Given below are Young's modulus, Debye temperature, elastic constant C12 and elastic constant C44 of 14 crystals that contain tellurium, as calculated with rev-vdW-DF2 using CP2K.

```
crystal               Young's modulus (GPa)  elastic Debye temperature (K)  C12 (GPa)  C44 (GPa)
Rb2Te (antifluorite)                  15.03                            120          9       5.53
Hg2TeSe (R3m)                         29.16                            124         32       8.97
CdTe (zinc blende)                    32.54                            150         32      16.92
Hg5Te4Se (I4/mmm)                     50.63                            156         46      13.36
PbTe (rock salt)                      61.46                            179          5      14.22
Pb2TeSe (P4/mmm)                      62.42                            184         45      14.19
BaAl2Te4 (I422)                       40.83                            188         18      19.31
Cd5Te4Se (I4/mmm)                     58.61                            198         45      17.74
SrAl2Te4 (I422)                       43.36                            199         22      20.92
GeSnTeSe (R3m)                        54.31                            210         21      26.62
ZnTe (zinc blende)                    54.03                            211         36      27.45
Sn5Te4Se (I4/mmm)                     67.60                            220         44      15.91
Sn2TeSe (P4/mmm)                      65.04                            221         45      14.88
Ge2TeSe (P4/mmm)                      94.86                            293         52      24.82
```

The Young's modulus ranges from 15.03 GPa for Rb2Te to 94.86 GPa for Ge2TeSe. A tendency is seen: as the Young's modulus rises, the Debye temperature mostly rises with it. Compare PbTe (Young's modulus 61.46 GPa, Debye temperature 179 K) with SrAl2Te4 (Young's modulus 43.36 GPa, Debye temperature 199 K). PbTe has the higher Young's modulus, yet the lower Debye temperature. Going down a group in the series Ge2TeSe 94.86 GPa, Sn2TeSe 65.04 GPa, Pb2TeSe 62.42 GPa, the Young's modulus goes down at every step. The mean Young's modulus is 60.33 GPa for the 8 crystals that contain selenium and 41.21 GPa for all others.